### Titanium vacancies: defect formation energy, maximum shift of a host atom and outward shift of the neighbours

For this report, 7 titanium vacancies were studied. Their defect formation energy, maximum shift of a host atom and outward shift of the neighbours, as calculated with LDA in Quantum ESPRESSO 7.5, are shown in the table.

| crystal | crystal structure | defect | defect formation energy (eV) | max. shift of a host atom (Å) | mean outward shift of neighbours (Å) |
|---|---|---|---|---|---|
| Ti4CN3 | Pmmm | Ti vacancy (site 1 of 3), cell of 31 atoms | 5.495 | 0.067 | 0.04 |
| TiN | I4/mmm | Ti vacancy, −4.5% biaxial strain in the (001) plane, cell of 31 atoms | -0.698 | 0.069 | 0.01 |
| TiAlMoC | P-6m2 | Ti vacancy, cell of 31 atoms | 4.630 | 0.102 | -0.02 |
| ZrTiN2 | R-3m | Ti vacancy, cell of 31 atoms | 4.321 | 0.104 | 0.09 |
| Sr2TiMnO6 | I4/m | Ti vacancy, cell of 39 atoms | 12.150 | 0.145 | 0.14 |
| Ti3WN4 | P-3m1 | Ti vacancy (site 2 of 2), cell of 31 atoms | 3.943 | 0.202 | 0.09 |
| TiBrCl | P4/nmm | Ti vacancy, cell of 23 atoms | -0.516 | 0.239 | 0.17 |

Among these crystals, the maximum shift of a host atom is largest for the Ti vacancy in TiBrCl (0.239 Å) and smallest for the Ti vacancy in Ti4CN3 (0.067 Å). There is a general tendency for the maximum shift of a host atom and the outward shift of the neighbours to rise together, so a larger maximum shift of a host atom usually comes with a larger outward shift of the neighbours. An exception is the Ti vacancy in TiAlMoC: its maximum shift of a host atom is larger than that of the Ti vacancy in Ti4CN3 (0.102 Å against 0.067 Å), yet its outward shift of the neighbours is smaller (-0.02 Å against 0.04 Å).

Each defect is treated as neutral, and its energy is calculated for atoms exchanged with the pure elements.